Listed below are 18 films with (001) faces with their electron affinity, minimum direct gap and ionisation energy. These are calculated values, obtained with r2SCAN in VASP 6.6.1. The crystal structures had been relaxed beforehand with PBEsol.

```
crystal	crystal structure	film	electron affinity (eV)	minimum direct gap (eV)	ionisation energy (eV)
GaN(001)	rock salt	10.6 Å	4.4	2.3	4.77
CoSbS(001)	P2_13	11.5 Å	4.6	0.4	4.87
AlN(001)	rock salt	8.1 Å	1.2	3.8	4.98
RuSe2(001)	Pa-3	5.9 Å	4.3	0.7	5.00
CaS(001)	rock salt	8.5 Å	2.1	2.9	5.03
AgAsO2(001)	C2	6.3 Å	2.6	2.8	5.23
MgO(001)	rock salt	8.4 Å	1.2	4.2	5.48
AgF(001)	rock salt	7.3 Å	5.1	1.6	5.50
K2Na3Cl5(001)	–	14 Å, K at the surface	0.4	5.5	5.84
CsBr(001)	rock salt	14.4 Å	1.0	5.0	5.92
AlGaInN3(001)	P2_1	14.7 Å	4.3	2.1	6.35
Li2CO3(001)	C2/c	11.2 Å	0.7	5.9	6.47
Hf2SeO3(001)	–	10 Å, Se at the surface	4.0	2.6	6.53
MgGeO3(001)	C2/c	10.2 Å	3.4	3.3	6.66
TiO2(001)	–	9 Å, O at the surface	3.9	3.2	6.91
ZrTiO4(001)	C2/m	14.5 Å	3.8	3.7	7.18
ZrGeO4(001)	I4_1/a	10.5 Å	3.4	4.5	7.90
SiGeO4(001)	P-42_1m	5.6 Å	5.0	3.8	8.45
```

The minimum direct gap is largest for Li2CO3(001) and smallest for CoSbS(001), at 5.9 eV and 0.4 eV. There is a general tendency for the minimum direct gap to be smaller where the electron affinity is larger. An exception can be seen in SiGeO4(001), whose electron affinity (5.0 eV) is larger than that of AgAsO2(001) (2.6 eV), while its minimum direct gap (3.8 eV) is larger than that of AgAsO2(001) (2.8 eV).